Calculated surface energy, work function and density of states near the Fermi level of films with (10-10) faces

Using r2SCAN in GPAW, we obtained the surface energy, work function and density of states near the Fermi level of 12 films with (10-10) faces. The table shows them.

| crystal | crystal structure | film | surface energy (J/m²) | work function (eV) | DOS within 0.2 eV of the Fermi level (states/eV per atom) |
|---|---|---|---|---|---|
| Y(10-10) | hcp | 9.3 Å | 1.0 | 3.37 | 1.80 |
| Sr(10-10) | hcp | 14.5 Å | 0.4 | 2.56 | 1.37 |
| Mg2Sc(10-10) | P6_3/mmc | 8.3 Å | 0.9 | 3.57 | 1.20 |
| Hf(10-10) | hcp | 16.4 Å | 2.1 | 3.88 | 1.01 |
| HfAl2(10-10) | P6_3/mmc | 4.5 Å | 1.8 | 3.88 | 0.76 |
| YGaPt(10-10) | P-62m | 6.3 Å | 1.6 | 3.06 | 0.73 |
| Nb2Al3Ni(10-10) | P6_3/mmc | 8.9 Å | 2.2 | 4.07 | 0.59 |
| TiMoC2(10-10) | R-3m | 3.5 Å | 2.8 | 3.78 | 0.56 |
| RhPb(10-10) | P6/mmm | 16.4 Å | 1.1 | 4.08 | 0.49 |
| ZrV2N3(10-10) | P-3m1 | 10.5 Å | 1.8 | 4.35 | 0.47 |
| Al5Mo(10-10) | P6_322 | 8.5 Å | 2.1 | 4.12 | 0.47 |
| Mg2Cu3Si(10-10) | P6_3/mmc | 12.9 Å | 1.3 | 4.03 | 0.27 |

- Work function and density of states near the Fermi level mostly run in opposite directions. A larger work function usually comes with a lower density of states near the Fermi level.
- Mg2Sc(10-10) and YGaPt(10-10) go against this trend. The work function of Mg2Sc(10-10) is larger (3.57 eV against 3.06 eV). Yet its density of states near the Fermi level is higher: 1.20 states/eV per atom against 0.73 states/eV per atom.
- For density of states near the Fermi level, Y(10-10) stands at the top with 1.80 states/eV per atom. Mg2Cu3Si(10-10) stands at the bottom with 0.27 states/eV per atom.